For 6 crystals that contain oxygen, the table shows effective hole mass and band gap. These are results of PBEsol calculations run in CP2K 2026.2. Geometries come from an earlier relaxation with PBE. Mean atomic mass is taken from the formula rather than calculated.

| crystal | structure | mean atomic mass (u) | hole mass (mₑ) | band gap (eV) |
|---|---|---|---|---|
| NaAu7O4 | C2/m | 122.15 | 0.42 | 0.5 |
| Ba4TaGaO8 | C2/m | 66.28 | 3.04 | 3.2 |
| Sr2HfTiO6 | P4/mmm | 49.76 | 1.30 | 1.7 |
| TaAl3O7 | Cmmm | 33.99 | 0.93 | 1.3 |
| ZrSiO4 | C2 | 30.55 | 1.51 | 4.7 |
| LiNb2HO6 | R3 | 28.98 | 1.76 | 3.0 |

At the top of the range in band gap stands ZrSiO4, with 4.7 eV. At the bottom stands NaAu7O4, with 0.5 eV. As a rule, though with exceptions, a crystal with a larger band gap here also has a larger effective hole mass. ZrSiO4 and Ba4TaGaO8 are an exception. The band gap of ZrSiO4, 4.7 eV, exceeds that of Ba4TaGaO8, 3.2 eV, yet the effective hole mass of ZrSiO4 is smaller: 1.51 mₑ against 3.04 mₑ.